The table below gives minimum optical phonon frequency and longitudinal speed of sound for 14 crystals of three elements, calculated with PET-OMat-S using UPET.

| crystal | min. optical phonon at Γ (cm⁻¹) | longitudinal speed of sound (km/s) |
|---|---|---|
| TaNbRu2 (P4/mmm) | 107.31 | 5.2 |
| Zn4Ni5Si (P4/mmm) | 67.85 | 5.3 |
| HfMoN2 (P-6) | 132.05 | 6.5 |
| InBSb2 (R3m) | 35.72 | 3.4 |
| Ta3NiC4 (Immm) | 93.39 | 6.1 |
| In2Cu2Au (P3m1) | 51.37 | 3.4 |
| TaMoN2 (P3m1) | 81.36 | 5.5 |
| TiIn6W (C2/m) | 52.16 | 3.6 |
| NiHS2 (Cmcm) | -929.81 | 5.5 |
| MgMnTe2 (P-3m1) | 87.25 | 3.7 |
| CaZnSn2 (P4/mmm) | 48.61 | 3.4 |
| TiCo3C (Pm-3m) | 113.56 | 6.4 |
| Fe2CoGe (F-43m) | 212.65 | 6.0 |
| ZrHf3N4 (Cmmm) | 110.48 | 6.0 |

Across the table, a higher minimum optical phonon frequency tends to go with a higher longitudinal speed of sound. Compare TiIn6W with NiHS2. Although TiIn6W has the higher minimum optical phonon frequency (52.16 cm⁻¹, against -929.81 cm⁻¹), its longitudinal speed of sound of 3.6 km/s is lower than the 5.5 km/s of NiHS2. When a frequency in the phonon table is negative, read it as imaginary. This indicates that the crystal is not stable in the structure we computed.